### Maximum shift of a host atom and maximum gap near the Fermi level for a set of gallium interstitials

With PBE in VASP, the maximum shift of a host atom and maximum gap near the Fermi level were calculated for 13 gallium interstitials. The table collects the results.

```
crystal    crystal structure                             defect  max. shift of a host atom (Å)  max. gap near the Fermi level (eV)
Al4GaSb5                  Cm  Ga interstitial, cell of 31 atoms                          0.086                                 0.9
GaP              zinc blende  Ga interstitial, cell of 33 atoms                          0.111                                 0.8
Ga2AsP                   R3m  Ga interstitial, cell of 29 atoms                          0.201                                 0.5
AlGaF6                   R-3  Ga interstitial, cell of 33 atoms                          0.207                                 3.1
GaF3                    R-3c  Ga interstitial, cell of 33 atoms                          0.265                                 3.0
Ga3AlN4                 P3m1  Ga interstitial, cell of 33 atoms                          0.619                                 1.0
AlGaIn2O6              P-6m2  Ga interstitial, cell of 31 atoms                          1.078                                 0.9
ScGa3O6                P-3m1  Ga interstitial, cell of 31 atoms                          1.090                                 1.7
ScAlGa2N4              P-42m  Ga interstitial, cell of 33 atoms                          1.130                                 0.8
Sc2GaInO6              P-3m1  Ga interstitial, cell of 31 atoms                          1.132                                 2.0
AlGa2InO6                 R3  Ga interstitial, cell of 41 atoms                          1.398                                 1.7
GaAgO2              P6_3/mmc  Ga interstitial, cell of 33 atoms                          1.410                                 0.7
GaAlN2                  P3m1  Ga interstitial, cell of 49 atoms                          1.880                                 1.2
```

In this table, maximum shift of a host atom and maximum gap near the Fermi level show no clear relation. The largest maximum shift of a host atom in the table belongs to the Ga interstitial in GaAlN2, at 1.880 Å, and the smallest to the Ga interstitial in Al4GaSb5, at 0.086 Å. A mean maximum shift of a host atom of 1.222 Å is found for the 5 crystals that contain oxygen, and one of 0.562 Å for all others. Similar maximum shift of a host atom (1.130 Å for the Ga interstitial in ScAlGa2N4, 1.132 Å for the Ga interstitial in Sc2GaInO6) goes here with a clearly different maximum gap near the Fermi level (0.8 eV and 2.0 eV).